# Crystals that contain zinc: band gaps

Calculations with AM05 in Quantum ESPRESSO supply the band gaps of 15 crystals that contain zinc, and these values make up the table below. Before these calculations, the structures were relaxed with a different method, PBE. The mean atomic mass is given for reference. It is determined by the formula rather than by the calculations.

| crystal | structure | band gap (eV) | mean atomic mass (u) |
|---|---|---|---|
| ZnAu | CsCl type | 0.000 | 131.2 |
| Zn2AlAg | F-43m | 0.000 | 66.4 |
| Ti4ZnCd | Cmmm | 0.000 | 61.5 |
| ZnTe | NiAs type | 0.000 | 96.5 |
| Zn2Ni3Pd3N2 | P4mm | 0.000 | 65.4 |
| Ca2ZnCdSe4 | P4/mmm | 0.000 | 71.7 |
| Zn4TeSe2S | Pm | 0.577 | 72.4 |
| ZnRh2O4 | spinel | 0.749 | 47.9 |
| K4ZnP2 | R-3m | 1.006 | 40.5 |
| HfZn4SnO8 | P2/m | 1.507 | 49.1 |
| ZnCdPt2F12 | P-1 | 1.931 | 49.7 |
| Mg3ZnO4 | Pm-3m | 2.030 | 25.3 |
| V2Zn2O7 | C2/m | 2.237 | 31.3 |
| Mg3ZnO4 | R-3m | 3.043 | 25.3 |
| Ta2Zn2O7 | C2/m | 3.350 | 55.0 |

A larger band gap is generally accompanied by a lower mean atomic mass in this table. The tendency does not hold in every case. Compare Ta2Zn2O7 and K4ZnP2: the former has the larger band gap (3.350 eV against 1.006 eV), but its mean atomic mass is higher (55.0 u against 40.5 u).